**Minimum optical phonon frequency, elastic constant C13 and elastic constant C11 for a set of crystals of three elements**

This table holds the minimum optical phonon frequency, elastic constant C13 and elastic constant C11 that I calculated for 12 crystals of three elements. The calculations were done with rev-vdW-DF2 in VASP 6.6.1.

```
crystal  structure  min. optical phonon at Γ (cm⁻¹)  C13 (GPa)  C11 (GPa)
B3AsN2         R32                             20.5        7.5        322
WMo3S8       P-6m2                             21.1       11.1        229
ReWTe4       P-6m2                             23.4       12.6         69
WMoSe4       P-6m2                             24.1       11.7        184
NbWTe4       P-6m2                             24.6       16.4        108
SnSeS        P-3m1                             30.5       15.0        109
CrMoS4       P-6m2                             35.9       11.7        216
LaTeCl      P6_3mc                             44.2       34.0         61
CsLiSe      P4/nmm                             57.3       15.0         41
Si3SnO6         R3                            142.8        8.2        225
ZnSnO2        P4mm                            145.8        7.8         92
MgPbO2        P4mm                            179.8       13.7        114
```

Crystals with a higher elastic constant C11 mostly have a lower elastic constant C13. WMoSe4 and ZnSnO2 are an exception. WMoSe4 has the higher elastic constant C11 (184 GPa against 92 GPa). Yet its elastic constant C13 is higher, at 11.7 GPa against 7.8 GPa.

For the 3 crystals that contain tellurium, the elastic constant C11 averages 79 GPa. For all other crystals in the table it averages 170 GPa. The highest elastic constant C11 in the table belongs to B3AsN2 (322 GPa), the lowest to CsLiSe (41 GPa).